# Calculated longitudinal speed of sound, elastic constant C11, transverse speed of sound and refractive index of crystals that contain caesium

For 8 crystals that contain caesium, the longitudinal speed of sound, elastic constant C11, transverse speed of sound and refractive index were calculated with PBE using VASP 6.6.1, and the results are collected in the following table.

| crystal | structure | longitudinal speed of sound (km/s) | C11 (GPa) | transverse speed of sound (km/s) | long-wavelength refractive index |
|---|---|---|---|---|---|
| Cs2SiF6 | Fm-3m | 2.60 | 24.8 | 1.30 | 1.402 |
| CsRbGeF6 | F-43m | 2.50 | 23.5 | 1.29 | 1.406 |
| Cs2GeF6 | Fm-3m | 2.43 | 22.9 | 1.24 | 1.420 |
| Cs2NaLaCl6 | Fm-3m | 3.02 | 32.1 | 1.66 | 1.627 |
| Cs2BrCl | P4/mmm | 2.38 | 29.5 | 1.32 | 1.685 |
| CsBaI3 | cubic perovskite | 2.22 | 27.6 | 1.13 | 1.710 |
| CsSrI3 | cubic perovskite | 2.39 | 30.1 | 1.28 | 1.758 |
| CsTlI2 | P-3m1 | 1.88 | 14.0 | 0.97 | 1.917 |

Where the elastic constant C11 is higher, the transverse speed of sound is mostly higher too. Compared with CsRbGeF6, CsBaI3 has the higher elastic constant C11 (27.6 GPa against 23.5 GPa). Even so, its transverse speed of sound is lower: 1.13 km/s against 1.29 km/s. Further, the transverse speed of sound of CsSrI3 (1.28 km/s) is lower than that of Cs2SiF6 (1.30 km/s), even though CsSrI3 has the higher elastic constant C11 of the two, with 30.1 GPa against 24.8 GPa.